This table collects calculated net spin moment per atom, mean nearest-neighbour distance and degree of spin polarisation near the Fermi level for 6 crystals of space group Im-3m that contain cobalt. All values come from PBE calculations carried out in GPAW.

| crystal | net moment per atom (μB) | mean nearest-neighbour distance (Å) | degree of spin polarisation (%) |
|---|---|---|---|
| TiAl3Co4 | 0.105 | 2.50 | 52.42 |
| Fe5Co3 | 2.306 | 2.47 | 16.80 |
| CoRu7 | 0.580 | 2.62 | 2.96 |
| Al3FeCo4 | 0.625 | 2.47 | 91.57 |
| Fe4Co3Ni | 2.125 | 2.47 | 70.51 |
| HfAl3Co4 | 0.113 | 2.55 | 48.35 |

A larger net spin moment per atom generally goes with a smaller mean nearest-neighbour distance in this table, with some exceptions. The tendency does not hold for CoRu7 and TiAl3Co4. With a net spin moment per atom of 0.580 μB, CoRu7 exceeds TiAl3Co4 (0.105 μB), while its mean nearest-neighbour distance of 2.62 Å is larger than the 2.50 Å of TiAl3Co4.